Notes on crystals that contain iron: degree of spin polarisation near the Fermi level, net spin moment per atom and density of states near the Fermi level

This table gives the degree of spin polarisation near the Fermi level, net spin moment per atom and density of states near the Fermi level of 6 crystals that contain iron. The values are results of calculations with revPBE in SIESTA. The crystal structures had been relaxed beforehand with PBEsol.

```json
[
  {"crystal": "TaFeRu2", "structure": "Heusler", "degree of spin polarisation (%)": 24.6, "net moment per atom (μB)": 1.13, "DOS within 0.2 eV of the Fermi level (states/eV per atom)": 0.52},
  {"crystal": "Fe5Ni2Pt3", "structure": "P4/mmm", "degree of spin polarisation (%)": 52.1, "net moment per atom (μB)": 1.65, "DOS within 0.2 eV of the Fermi level (states/eV per atom)": 0.70},
  {"crystal": "FeCoO2", "structure": "P4/mmm", "degree of spin polarisation (%)": 91.1, "net moment per atom (μB)": 1.75, "DOS within 0.2 eV of the Fermi level (states/eV per atom)": 0.79},
  {"crystal": "FeCo4", "structure": "I4/mmm", "degree of spin polarisation (%)": 63.2, "net moment per atom (μB)": 1.80, "DOS within 0.2 eV of the Fermi level (states/eV per atom)": 0.89},
  {"crystal": "MnFe3", "structure": "P4/mmm", "degree of spin polarisation (%)": 42.5, "net moment per atom (μB)": 1.83, "DOS within 0.2 eV of the Fermi level (states/eV per atom)": 0.94},
  {"crystal": "Fe4Ni", "structure": "C2/m", "degree of spin polarisation (%)": 30.7, "net moment per atom (μB)": 2.11, "DOS within 0.2 eV of the Fermi level (states/eV per atom)": 0.93}
]
```

The net spin moment per atom reaches its maximum for Fe4Ni and its minimum for TaFeRu2. The two values are 2.11 μB and 1.13 μB. On the whole, the net spin moment per atom is larger where the density of states near the Fermi level is higher. This is a tendency, not a law. Compare MnFe3 and Fe4Ni. The density of states near the Fermi level of MnFe3 is higher, at 0.94 states/eV per atom against 0.93 states/eV per atom. Yet its net spin moment per atom is smaller: 1.83 μB against 2.11 μB.